**A look at electron affinity, minimum direct gap, ionisation energy and surface energy in films with (110) faces**

Calculations with PBE in ABINIT 10.8.3 give the electron affinity, minimum direct gap, ionisation energy and surface energy of 11 films with (110) faces, collected in the table below.

```
crystal         crystal structure    film  electron affinity (eV)  minimum direct gap (eV)  ionisation energy (eV)  surface energy (J/m²)
BaSrO2(110)                P4/mmm   5.4 Å                     1.2                      1.6                     2.9                    0.3
BaTe(110)               rock salt  12.5 Å                     2.6                      1.2                     3.8                    0.5
LiH(110)                rock salt  11.4 Å                     1.3                      3.1                     4.4                    0.7
AlB2P3(110)                Cmc2_1  10.3 Å                     4.1                      1.6                     5.1                    1.1
InP(110)              zinc blende   6.3 Å                     4.5                      1.2                     5.2                    0.6
GaP(110)              zinc blende   7.8 Å                     4.1                      1.9                     5.4                    0.7
BP(110)               zinc blende  11.3 Å                     5.3                      1.1                     5.6                    2.0
CdO(110)              zinc blende   7.3 Å                     5.1                      0.7                     5.7                    0.7
SiSe2(110)                  I-42d   6.3 Å                     4.3                      1.8                     6.1                    0.4
CsRbPtCl6(110)              F-43m  11.0 Å                     4.9                      1.9                     6.7                    0.1
SiO2(110)                   I-42d  10.7 Å                     4.5                      3.7                     8.2                    1.9
```

- By and large, the larger the electron affinity, the higher the ionisation energy.
- The tendency has exceptions, among them BP(110) and SiO2(110). Although the electron affinity of BP(110) is larger, at 5.3 eV against 4.5 eV, its ionisation energy is lower: 5.6 eV against 8.2 eV.
- BP(110) tops the list for electron affinity with 5.3 eV, while BaSrO2(110) comes last with 1.2 eV.